# Density of states near the Fermi level, surface energy and mean nearest-neighbour distance of films with (100) faces

The table lists density of states near the Fermi level, surface energy and mean nearest-neighbour distance for 17 films with (100) faces. All values were calculated with PBEsol in Quantum ESPRESSO.

| crystal | crystal structure | film | DOS within 0.2 eV of the Fermi level (states/eV per atom) | surface energy (J/m²) | mean nearest-neighbour distance (Å) |
|---|---|---|---|---|---|
| Ca3Hg2(100) | P4/mbm | 16.7 Å | 0.71 | 0.74 | 3.1418 |
| NaZnSb(100) | P4/nmm | 6.6 Å | 0.13 | 0.45 | 2.8025 |
| TiAu4(100) | I4/m | 12.9 Å | 0.53 | 1.89 | 2.7650 |
| SrAu2As2(100) | P4/nmm | 4.5 Å | 0.44 | 0.59 | 2.6505 |
| BaSrSi4(100) | I-4m2 | 4.5 Å | 0.60 | 0.85 | 2.5999 |
| LaPd2Ge2(100) | I4/mmm | 6.5 Å | 0.86 | 1.38 | 2.5983 |
| VPd3(100) | I4/mmm | 7.6 Å | 1.01 | 2.24 | 2.5777 |
| Cu2AgAuSn2(100) | I4mm | 4.1 Å | 0.43 | 0.93 | 2.5654 |
| Ni2CuSn(100) | Ama2 | 8.5 Å | 0.66 | 1.43 | 2.5197 |
| Ta2AsP(100) | Imm2 | 8.4 Å | 0.55 | 2.74 | 2.4828 |
| TiSi2(100) | Fddd | 3.6 Å | 0.64 | 2.19 | 2.4474 |
| Al4Ni3Pt(100) | Cmmm | 5.8 Å | 0.50 | 2.29 | 2.4219 |
| Pt2SiGe(100) | Pmn2_1 | 7.3 Å | 0.40 | 1.54 | 2.4005 |
| CoPdGe2(100) | Pmn2_1 | 5.1 Å | 0.70 | 1.57 | 2.3441 |
| CoNiSi4(100) | Pmmn | 3.8 Å | 0.44 | 1.74 | 2.2796 |
| MnCoB2(100) | Pmn2_1 | 9.0 Å | 0.51 | 3.38 | 1.9332 |
| MgAlB4(100) | Immm | 6.1 Å | 0.29 | 2.72 | 1.8979 |

The surface energy and the mean nearest-neighbour distance tend to move in opposite directions. Crystals with a higher surface energy mostly have a smaller mean nearest-neighbour distance. The trend fails for TiAu4(100) and Cu2AgAuSn2(100). By surface energy, TiAu4(100) is ahead: 1.89 J/m² against 0.93 J/m². By mean nearest-neighbour distance, the result is larger for TiAu4(100): 2.7650 Å against 2.5654 Å.